### Computed formation energy and density of states near the Fermi level for a set of crystals of space group C2/m

For 8 crystals of space group C2/m, the formation energy and density of states near the Fermi level were calculated with PBE+D3(BJ) using Quantum ESPRESSO 7.5, and the results are collected in the table below. The calculations do not produce the mean atomic mass, which is determined by the formula of each crystal.

| crystal | formation energy (eV/atom) | mean atomic mass (u) | DOS within 0.2 eV of the Fermi level (states/eV per atom) |
|---|---|---|---|
| CdTe3N | 0.399 | 101.8 | 0.492 |
| Sn2Pb2Se3S3 | −0.393 | 98.5 | 0.452 |
| LaCI | −1.097 | 92.6 | 0.323 |
| HgSe3N | 0.444 | 90.3 | 0.382 |
| CdSe3N | 0.287 | 72.7 | 0.282 |
| ZnSe3N | 0.263 | 63.3 | 0.243 |
| CuTe2C2N2 | 0.514 | 53.0 | 0.114 |
| CuCl2 | −0.552 | 44.8 | 0.382 |

Sorting the table by density of states near the Fermi level shows the mean atomic mass generally increasing as well, with some exceptions. Compare CuCl2 with CdSe3N: the former has the higher density of states near the Fermi level, at 0.382 states/eV per atom against 0.282 states/eV per atom, but its mean atomic mass of 44.8 u is lower than the 72.7 u of CdSe3N.